**Calculated electron affinity, minimum direct gap and ionisation energy of sheets that contain selenium**

The table below gives the electron affinity, minimum direct gap and ionisation energy of 11 sheets that contain selenium, all calculated with HSE06+D3(BJ) in VASP 6.6.1. The geometries were taken from an earlier relaxation with PBE+D3(BJ).

| crystal | form | electron affinity (eV) | minimum direct gap (eV) | ionisation energy (eV) |
|---|---|---|---|---|
| Sb2Se3 | 3 layers | 4.9 | 0.382 | 5.24 |
| As2Se3 | 2 layers | 4.5 | 0.915 | 5.37 |
| GeSn2Se6 | single layer | 5.3 | 0.998 | 6.34 |
| Bi2Se2S | turned 180°, Se over Bi | 4.9 | 1.038 | 5.95 |
| Sb2Te2Se | single layer | 4.1 | 1.257 | 5.12 |
| SnSeS | single layer | 5.0 | 1.823 | 6.68 |
| GaInSe2 | 2 layers | 4.3 | 1.840 | 6.07 |
| GaSe | 4 layers | 3.7 | 1.967 | 5.67 |
| GeAsSe | 3 layers | 3.7 | 2.426 | 6.09 |
| InSe | single layer | 4.0 | 2.548 | 6.51 |
| Al2SeS | single layer | 3.7 | 3.524 | 6.61 |

There is a general tendency for the electron affinity to be smaller in crystals with a larger minimum direct gap. One exception is SnSeS: its minimum direct gap of 1.823 eV is larger than the 0.915 eV of As2Se3, but its electron affinity, 5.0 eV, is larger than that of As2Se3, 4.5 eV. Another exception concerns GeSn2Se6 and Sb2Se3. Of the two, GeSn2Se6 has the larger minimum direct gap, 0.998 eV as opposed to 0.382 eV, whereas its electron affinity is larger: 5.3 eV for GeSn2Se6 and 4.9 eV for Sb2Se3.